The table below lists the band gap and ionisation energy of 11 films that contain oxygen, calculated with RPBE in SIESTA 5.4.2.

```
crystal           crystal structure                    film  band gap (eV)  ionisation energy (eV)
SiO2(100)                    rutile                  10.5 Å           4.37                     8.5
GeO2(0001)                   P3_221                   9.6 Å           3.25                     8.0
ZrSiO4(110)                I4_1/amd                   9.4 Å           4.03                     7.5
TiO2(100)                  P4_2/mnm                   9.2 Å           2.41                     7.3
ZnP2O6(001)                    C2/c                   9.5 Å           2.63                     7.1
Zr3Hf3S4O8(001)                   –   8 Å, S at the surface           2.09                     6.8
Zr3Hf3Se4O8(001)                  –  8 Å, Se at the surface           1.56                     6.3
In2O3(10-11)                   R-3c                   9.2 Å           0.74                     6.3
SnO2(001)                         –  8 Å, Sn at the surface           0.37                     6.2
Ta2O5(010)                     Cmmm                   6.6 Å           1.82                     5.3
Hf2Sn3O10(001)                    –  8 Å, Hf at the surface           1.21                     4.9
```

Of the crystals listed, SiO2(100) has the highest ionisation energy, at 8.5 eV, and Hf2Sn3O10(001) has the lowest, at 4.9 eV. Crystals with a higher ionisation energy generally have a larger band gap as well. Against this tendency, the band gap of In2O3(10-11) is smaller than that of Ta2O5(010), 0.74 eV as opposed to 1.82 eV, even though In2O3(10-11) has the higher ionisation energy of the two (6.3 eV as opposed to 5.3 eV). Separating the 3 crystals that contain hafnium from the rest gives mean ionisation energy values of 6.0 eV and 7.0 eV respectively.